### Crystals of two elements and their density and volume per atom

We calculated the density and volume per atom of 10 crystals of two elements with PBEsol+D3 in GPAW. The results are collected in the table below. Unlike the other columns, the mean atomic mass is fixed by the formula and needs no calculation.

| crystal | structure | density (g/cm³) | mean atomic mass (u) | volume per atom (Å³) |
|---|---|---|---|---|
| NiO | rock salt | 7.1 | 37 | 8.8 |
| CoO | rock salt | 6.5 | 37 | 9.6 |
| Mn3Si | Fm-3m | 7.5 | 48 | 10.7 |
| BP | zinc blende | 3.0 | 21 | 11.4 |
| Cu3Pd | Cu3Au type | 10.4 | 74 | 11.9 |
| TiSi | Cmmm | 4.6 | 38 | 13.7 |
| Al3Cu | P4/mmm | 4.2 | 36 | 14.4 |
| PtS | P4_2/mmc | 10.5 | 114 | 17.9 |
| BiO | R3m | 9.0 | 112 | 20.7 |
| MgS | zinc blende | 2.1 | 28 | 22.1 |

The volume per atom does not follow the mean atomic mass in any clear way for these crystals. Among these crystals, the volume per atom ranges from 8.8 Å³ for NiO to 22.1 Å³ for MgS.